## Computed distance to the site's neighbours and change in volume per atom, indium-doped crystals

The table lists the distance to the site's neighbours and change in volume per atom of 16 indium-doped crystals, calculated with PET-OMat-S in UPET.

\begin{tabular}{lrrrr}
\hline
crystal & crystal structure & defect & mean distance to neighbours (Å) & change in volume (\%) \\
\hline
Pb4Se3S & Pm-3m & In-doped, cell of 32 atoms & 3.003 & -0.88 \\
Ag2HgSnTe2Se2 & Fmm2 & In-doped, cell of 32 atoms & 2.742 & -0.44 \\
Cd5Se4S & R3m & In-doped, cell of 30 atoms & 2.665 & 0.59 \\
Cd6TeSe5 & P3m1 & In-doped, cell of 36 atoms & 2.690 & 0.72 \\
Ag & fcc & In-doped, cell of 27 atoms & 2.962 & 0.80 \\
Si7Ge9 & P3m1 & In-doped, cell of 48 atoms & 2.582 & 0.96 \\
Y2Hf2O7 & Fd-3m & In-doped, cell of 44 atoms & 2.169 & 0.96 \\
La2Ti2O7 & Cmc2\_1 & In-doped, cell of 44 atoms & 2.140 & 0.99 \\
Al6As5P & P3m1 & In-doped, cell of 36 atoms & 2.626 & 1.23 \\
Si3Ge & Pm & In-doped, cell of 24 atoms & 2.539 & 2.23 \\
TiIrO4 & Cmmm & In-doped, cell of 24 atoms & 2.146 & 2.31 \\
CoRh2O4 & spinel & In-doped, cell of 28 atoms & 2.106 & 2.76 \\
Mg2ZnCu3 & R-3m & In-doped, cell of 24 atoms & 2.603 & 2.81 \\
Si2GeN4 & Cc & In-doped, cell of 28 atoms & 2.074 & 3.54 \\
KNiF3 & cubic perovskite & In-doped, cell of 30 atoms & 2.129 & 4.15 \\
TiSiO4 & F-43m & In-doped, cell of 24 atoms & 1.994 & 4.19 \\
\hline
\end{tabular}

Of these, In-doped TiSiO4 has the largest change in volume per atom (4.19 %) and In-doped Pb4Se3S the smallest change in volume per atom (-0.88 %). As a tendency, the change in volume per atom is smaller where the distance to the site's neighbours is larger.

An exception: In-doped Mg2ZnCu3 has a larger distance to the site's neighbours than In-doped La2Ti2O7 (2.603 Å against 2.140 Å), and still its change in volume per atom of 2.81 % is larger than that of In-doped La2Ti2O7, 0.99 %. A near-equal distance to the site's neighbours (2.169 Å against 2.129 Å) does not give In-doped Y2Hf2O7 and In-doped KNiF3 a similar change in volume per atom. It is 0.96 % for In-doped Y2Hf2O7 and 4.15 % for In-doped KNiF3. Those that contain selenium, 4 in all, average 0.00 % in change in volume per atom. The remaining crystals average 2.24 %.